### Band gap, effective hole mass and effective electron mass in a set of crystals that contain magnesium

For this part of the report we calculated the band gap, effective hole mass and effective electron mass of 12 crystals that contain magnesium using PBEsol in VASP 6.6.1, and the results are collected in the table. Only the mean atomic mass is not a calculated result here. It follows from the formula alone.

```
crystal      structure  band gap (eV)  hole mass (mₑ)  mean atomic mass (u)  electron mass (mₑ)
RbMgBi          P4/nmm          0.366            0.40                106.25               0.056
MgZn2Te3         P-4m2          1.466            0.28                 89.64               0.111
MgZnCd2TeS3         P1          1.339            0.32                 67.29               0.146
Mg5HgTe6            Cm          1.574            0.33                 90.64               0.153
Mg3CdSeS3          R3m          2.298            0.56                 45.06               0.215
Mg3SeS2             R3          2.975            0.68                 36.00               0.231
Mg5ZnO6           Cmmm          2.733            0.82                 23.57               0.323
Mg3Zr2O7        I4/mmm          0.770            1.88                 30.61               0.333
MgZnSi2N4         P2_1          3.657            1.29                 25.24               0.353
Mg3CdH5F3         Amm2          2.582            0.96                 20.61               0.484
MgSc2O4         I4/mmm          2.462            1.05                 25.46               0.799
Mg4Ta2O9           P-3          0.471            1.30                 40.21               2.242
```

Most of the time, the crystals whose band gap is larger are the ones whose mean atomic mass is lower. One case that goes against this is Mg5HgTe6 compared with Mg4Ta2O9. With a band gap of 1.574 eV against 0.471 eV, Mg5HgTe6 has the larger band gap, but its mean atomic mass of 90.64 u is higher than the 40.21 u of Mg4Ta2O9.

These results do not tell us if all the crystals can be made in practice. Some of them have only been described on paper.